**Table of computed density and lattice parameter a for crystals of space group I-4m2 that contain antimony**

We compute the density and lattice parameter a of 7 crystals of space group I-4m2 that contain antimony with MACE-MPA-0+D3(BJ), using MACE, and collect the results in the table below. The mean atomic mass column reflects the composition only and is not a result of the calculations.

| crystal | mean atomic mass (u) | density (g/cm³) | a (Å) |
|---|---|---|---|
| Ga3Sb2As | 88 | 5.47 | 4.21 |
| In5SbAs2P2 | 91 | 5.26 | 4.33 |
| AlGa4Sb5 | 91 | 5.29 | 4.33 |
| Al2Ga3Sb5 | 87 | 5.03 | 4.34 |
| In5SbAs4 | 100 | 5.53 | 4.39 |
| In5Sb2As3 | 104 | 5.58 | 4.45 |
| Al2In3Sb5 | 101 | 5.19 | 4.49 |

The lattice parameter a ranges from 4.21 Å for Ga3Sb2As to 4.49 Å for Al2In3Sb5. A higher mean atomic mass mostly goes with a larger lattice parameter a in this set. In5SbAs2P2 and Al2Ga3Sb5 illustrate a departure: the mean atomic mass is 91 u for In5SbAs2P2 and 87 u for Al2Ga3Sb5, but the lattice parameter a of In5SbAs2P2 (4.33 Å) is smaller than that of Al2Ga3Sb5 (4.34 Å). The 4 crystals that contain indium have a mean lattice parameter a of 4.42 Å, and the remaining ones a mean lattice parameter a of 4.29 Å.